# Work function and density of states near the Fermi level of films with (10-10) faces

Below are the work function and density of states near the Fermi level for 16 films with (10-10) faces, calculated with LDA as implemented in VASP 6.6.1. The crystal structures were relaxed beforehand with r2SCAN.

| crystal | crystal structure | film | work function (eV) | DOS within 0.2 eV of the Fermi level (states/eV per atom) |
|---|---|---|---|---|
| LiC6(10-10) | P6/mmm | 3.7 Å | 6.379 | 0.2 |
| Zr2TaC3(10-10) | P-3m1 | 5.6 Å | 3.793 | 0.4 |
| Ta2NbC3(10-10) | P-3m1 | 10.9 Å | 4.477 | 0.4 |
| AgPtBi2(10-10) | P-3m1 | 11.5 Å | 4.336 | 0.4 |
| TiMoN2(10-10) | P-3m1 | 9.8 Å | 4.544 | 0.4 |
| HfAl2(10-10) | P6_3/mmc | 13.5 Å | 4.087 | 0.5 |
| PdTe(10-10) | NiAs type | 14.4 Å | 5.052 | 0.5 |
| VMoN2(10-10) | P-3m1 | 9.6 Å | 4.720 | 0.5 |
| Hf2TiC3(10-10) | P-3m1 | 5.5 Å | 4.037 | 0.5 |
| Nb2Al3Cu(10-10) | P6_3/mmc | 13.3 Å | 4.382 | 0.5 |
| RhPb(10-10) | P6/mmm | 16.4 Å | 4.410 | 0.5 |
| TiMoC2(10-10) | R-3m | 5.3 Å | 4.440 | 0.6 |
| Ti3Al2Mo(10-10) | P-3m1 | 15.4 Å | 4.122 | 0.7 |
| ThAlRh(10-10) | P-62m | 18.4 Å | 3.196 | 0.7 |
| ZrHfC2(10-10) | R-3m | 4.7 Å | 4.129 | 0.9 |
| CoS(10-10) | NiAs type | 5.7 Å | 5.509 | 1.1 |

Sorting by work function tells little about the density of states near the Fermi level here, as the two do not appear to be related. Despite a very similar work function, 4.087 eV and 4.129 eV, the density of states near the Fermi level of HfAl2(10-10) (0.5 states/eV per atom) is clearly different from that of ZrHfC2(10-10) (0.9 states/eV per atom). The work function is largest for LiC6(10-10), at 6.379 eV, and smallest for ThAlRh(10-10), at 3.196 eV. Splitting the table, the 4 crystals that contain aluminium come to a mean work function of 3.947 eV, and the others to 4.652 eV.